# Crystals of space group Pm-3 compared by lattice parameter a and formation energy

The table below lists the lattice parameter a and formation energy of 10 crystals of space group Pm-3, all calculated with PBE in Quantum ESPRESSO.

| crystal | a (Å) | formation energy (eV/atom) |
|---|---|---|
| CaMgPt6O8 | 5.8175 | -0.920 |
| Ta6AuSb | 5.2704 | -0.021 |
| Ta6AlSb | 5.2550 | -0.096 |
| Nb6AlSb | 5.2486 | -0.228 |
| Nb6AuIr | 5.1985 | -0.278 |
| PtIrMo6 | 5.0003 | -0.096 |
| AlMo6Ge | 4.9607 | -0.206 |
| CoIrMo6 | 4.9396 | -0.008 |
| Mo6SiAs | 4.9300 | -0.170 |
| V6AlSb | 4.8757 | -0.165 |

The formation energy does not appear to follow the lattice parameter a in any clear way for this set of crystals. The 4 crystals that contain molybdenum have a mean lattice parameter a of 4.9577 Å, while the rest average 5.2776 Å.